Defect formation energy and density of states near the Fermi level of point defects in crystals that contain iridium

In this example we look at 9 point defects in crystals that contain iridium. For each of them the table gives the defect formation energy and density of states near the Fermi level, all calculated with PBEsol using GPAW.

```
crystal     crystal structure                                                defect  defect formation energy (eV)  DOS within 0.4 eV of the Fermi level (states/eV per atom)
LaIrSi3                  I4mm                     La interstitial, cell of 26 atoms                          6.08                                                       0.36
Al6Pt3Ir                 P3m1            Pt vacancy (site 2 of 3), cell of 29 atoms                          2.85                                                       0.27
PdPtIr2Si4                 Pm                     Pd interstitial, cell of 33 atoms                          2.57                                                       0.19
Ti3IrSi4                   Pm                   Si-on-Ir antisite, cell of 32 atoms                          2.24                                                       0.56
NiIrAs                 P4/nmm                   As-on-Ir antisite, cell of 24 atoms                          1.56                                                       0.38
AlCuIr                   Pmmm                      C interstitial, cell of 25 atoms                          1.42                                                       0.32
Al3Cu3Ir2                P3m1  Ir vacancy (next to 4 Al and 7 Cu), cell of 31 atoms                          1.18                                                       0.40
CuIr                   P4/mmm                          Ir vacancy, cell of 31 atoms                          1.17                                                       1.29
PtIrMo6                  Pm-3                   Mo-on-Ir antisite, cell of 32 atoms                          0.63                                                       1.01
```

There is a clear inverse trend between the defect formation energy and the density of states near the Fermi level. On the whole, the crystals with a higher defect formation energy show a lower density of states near the Fermi level. The comparison of the La interstitial in LaIrSi3 with the Pd interstitial in PdPtIr2Si4 goes against the trend. Although the La interstitial in LaIrSi3 has the higher defect formation energy of the two, 6.08 eV rather than 2.57 eV, its density of states near the Fermi level is higher: 0.36 states/eV per atom against 0.19 states/eV per atom.

A second exception comes from the Si-on-Ir antisite in Ti3IrSi4 and the C interstitial in AlCuIr. Of the two, the Si-on-Ir antisite in Ti3IrSi4 has the higher defect formation energy, 2.24 eV against 1.42 eV, yet its density of states near the Fermi level of 0.56 states/eV per atom is higher than the 0.32 states/eV per atom of the C interstitial in AlCuIr. Among the crystals listed, 3 contain silicon. Their defect formation energy averages 3.63 eV, compared with 1.47 eV for the others. Reading down the column, we find that the defect formation energy is highest for the La interstitial in LaIrSi3, at 6.08 eV, and lowest for the Mo-on-Ir antisite in PtIrMo6, at 0.63 eV.